Computed values for point defects in crystals that contain sulfur: distance to the site's neighbours, change in volume per atom and maximum gap near the Fermi level

The following table gives calculated values for 7 point defects in crystals that contain sulfur: the distance to the site's neighbours, change in volume per atom and maximum gap near the Fermi level, obtained with vdW-DF3-opt1 in Quantum ESPRESSO.

| crystal | crystal structure | defect | mean distance to neighbours (Å) | change in volume (%) | max. gap near the Fermi level (eV) |
|---|---|---|---|---|---|
| HfS2 | CdI2 type | Sr-doped, cell of 27 atoms | 2.8184 | 1.875 | 1.0 |
| SnS2 | I4_1/amd | Ca-doped, cell of 24 atoms | 2.7929 | 2.545 | 0.7 |
| WS2 | P6_3/mmc | Si-doped, cell of 24 atoms | 2.3523 | 0.633 | 0.7 |
| Bi2S2O | P4/nmm | 12.5% P | 2.5944 | 0.264 | 0.6 |
| ZnCd6Se3S4 | R3m | As-doped, cell of 42 atoms | 2.5778 | 0.534 | 0.3 |
| Cu2ZnSnS4 | I-42m | Ti-doped, cell of 40 atoms | 2.3017 | −1.231 | 0.3 |
| CuInS2 | P-4m2 | 25% Zn | 2.3451 | −3.562 | 0.2 |

The change in volume per atom mostly follows the maximum gap near the Fermi level: crystals with a larger maximum gap near the Fermi level generally show a larger change in volume per atom. Not every pair follows the tendency. Sr-doped HfS2 has the larger maximum gap near the Fermi level (1.0 eV, compared with 0.7 eV for Ca-doped SnS2), yet its change in volume per atom is smaller (1.875 %, compared with 2.545 %). The maximum gap near the Fermi level ranges from 0.2 eV for CuInS2 with 25% Zn to 1.0 eV for Sr-doped HfS2.